The table lists the formation energy, mean nearest-neighbour distance, density and density of states near the Fermi level of 13 crystals of space group P4mm. All values were calculated with PBE in SIESTA 5.4.2.

| crystal | formation energy (eV/atom) | mean nearest-neighbour distance (Å) | density (g/cm³) | DOS within 0.2 eV of the Fermi level (states/eV per atom) |
|---|---|---|---|---|
| NaSr2CBr | -0.335 | 2.7452 | 3.1 | 0.3 |
| ReMoO6 | -1.793 | 1.8481 | 5.7 | 0.2 |
| Ca2Hg2SbAs | -0.596 | 2.8604 | 6.1 | 0.2 |
| LaMoN3 | -1.108 | 2.0310 | 6.7 | 0.1 |
| NbCr2MoN2 | -0.633 | 2.0513 | 8.0 | 0.4 |
| Pd2SiGe | -0.394 | 2.5498 | 8.5 | 0.3 |
| CuBiO2 | -0.699 | 2.1481 | 8.6 | 0.2 |
| Al3CuAg3Pt | -0.205 | 2.6902 | 8.7 | 0.3 |
| Al3CuPd3Pt | -0.766 | 2.6311 | 9.5 | 0.4 |
| SrCaRe2Bi4 | 0.127 | 3.0370 | 10.1 | 0.8 |
| Ta3Mo3N4 | -0.881 | 2.1827 | 12.5 | 0.3 |
| TaAlCoIr | -0.597 | 2.5729 | 13.6 | 0.6 |
| TiTaW2 | -0.014 | 2.7627 | 14.8 | 1.2 |

Density of states near the Fermi level and density mostly rise together. A higher density of states near the Fermi level usually comes with a higher density. Compare NaSr2CBr with CuBiO2. The density of states near the Fermi level of NaSr2CBr is higher, at 0.3 states/eV per atom against 0.2 states/eV per atom. But its density is lower, at 3.1 g/cm³ against 8.6 g/cm³. On average, the density is 13.6 g/cm³ for the 3 crystals that contain tantalum. For the rest, it is 7.5 g/cm³. The density is highest for TiTaW2, at 14.8 g/cm³, and lowest for NaSr2CBr, at 3.1 g/cm³.

These calculations do not show whether all of these crystals can be made. Some exist only on paper.